Calculated effective hole mass, formation energy, band gap and effective electron mass of crystals of space group P31m

We calculated the effective hole mass, formation energy, band gap and effective electron mass of 9 crystals of space group P31m with r2SCAN, using the unnamed plane-wave code, and collect the results here.

```
crystal,hole mass (mₑ),formation energy (eV/atom),band gap (eV),electron mass (mₑ)
Al5InP6,0.4,-0.679,2.2,0.3
Sc3AlIn2N6,1.5,-1.246,2.0,0.2
Zn5CdTe6,0.3,-0.556,1.6,0.1
Sc3Al3In5BN12,0.9,-0.856,1.4,0.2
Ga6P5N,0.3,-0.467,1.1,0.1
Ga5InAs3P3,0.2,-0.439,1.0,0.1
Li2Al3AgTe6,0.4,-0.569,0.7,0.3
Si6Ge5Sn,0.2,0.054,0.5,0.4
Si9GeSn2,0.2,0.108,0.4,0.3
```

In this table, Al5InP6 has the largest band gap, at 2.2 eV, and Si9GeSn2 the smallest, at 0.4 eV. As a rule, the band gap is smaller where the formation energy is higher, with some exceptions. One exception is Ga6P5N, with a formation energy of −0.467 eV/atom and a band gap of 1.1 eV, compared with Li2Al3AgTe6, with a formation energy of −0.569 eV/atom and a band gap of 0.7 eV. Its formation energy is higher, but its band gap is larger.